We calculated the elastic constant C44, lattice parameter a, shear modulus and Debye temperature of 13 crystals with the Heusler structure with PBEsol, using the unnamed plane-wave code, and collected the results in the table.

```
crystal  C44 (GPa)   a (Å)  shear modulus (GPa)  elastic Debye temperature (K)
Ru2SiGe         69  5.9099                  100                          456.0
Al2RhRu        125  5.9396                  127                          554.0
MnCo2Sb        110  5.9299                   77                          405.3
TmInAu2         32  6.8830                   22                          156.5
Ti2NbPt         65  6.2835                   75                          361.6
HfVMn2          50  5.9634                   76                          376.4
Ni2AgGe         16  5.8825                    9                          141.9
LiAl2Rh        104  5.9806                   64                          497.6
Al2FeRh        130  5.8207                  118                          581.7
MgNi2Sn         88  6.0927                   53                          363.7
Ac2ZnGe         27  7.6655                   22                          174.0
Al2CoRu        132  5.8120                  119                          580.5
ScTaRu2         91  6.2875                  110                          412.1
```

The shear modulus ranges from 9 GPa for Ni2AgGe up to 127 GPa for Al2RhRu. In most cases a crystal with a higher Debye temperature than another also has a higher shear modulus. MnCo2Sb and LiAl2Rh break the rule: LiAl2Rh has a higher Debye temperature (497.6 K against 405.3 K) and still a lower shear modulus (64 GPa against 77 GPa). Averaged over the 4 crystals that contain ruthenium, the shear modulus is 114 GPa. The remaining crystals average 57 GPa.